# Minimum direct gap and effective electron mass across crystals that contain lithium

The table below covers 9 crystals that contain lithium. The minimum direct gap and effective electron mass in it were calculated with PBEsol+D3(BJ), using GPAW. Before these calculations, the crystal structures had already been relaxed with PBEsol. You get the mean atomic mass straight from the formula, so it isn't a calculated result.

| crystal | structure | mean atomic mass (u) | minimum direct gap (eV) | electron mass (mₑ) |
|---|---|---|---|---|
| Li5BrCl4 | Immm | 26 | 5.48 | 0.43 |
| Li4BrCl3 | C2/m | 27 | 5.51 | 0.44 |
| NaLiS2 | P6_3/mmc | 24 | 1.36 | 0.85 |
| NaLiH4N2 | Fdd2 | 8 | 2.19 | 0.45 |
| NaLiSe2 | P6_3/mmc | 47 | 0.48 | 0.28 |
| LiHS | Pmc2_1 | 13 | 3.27 | 0.47 |
| LiInS2 | P3m1 | 46 | 0.53 | 0.17 |
| Li2HIO | Pnma | 32 | 4.39 | 0.40 |
| Li6MgF8 | Fm-3m | 15 | 8.41 | 0.74 |

A crystal with a larger effective electron mass here usually has a lower mean atomic mass, though it isn't a strict rule. Against the trend, NaLiS2 has a larger effective electron mass than NaLiH4N2, 0.85 mₑ against 0.45 mₑ, and a mean atomic mass that is higher, 24 u against 8 u. For effective electron mass, the two ends are NaLiS2 at 0.85 mₑ and LiInS2 at 0.17 mₑ.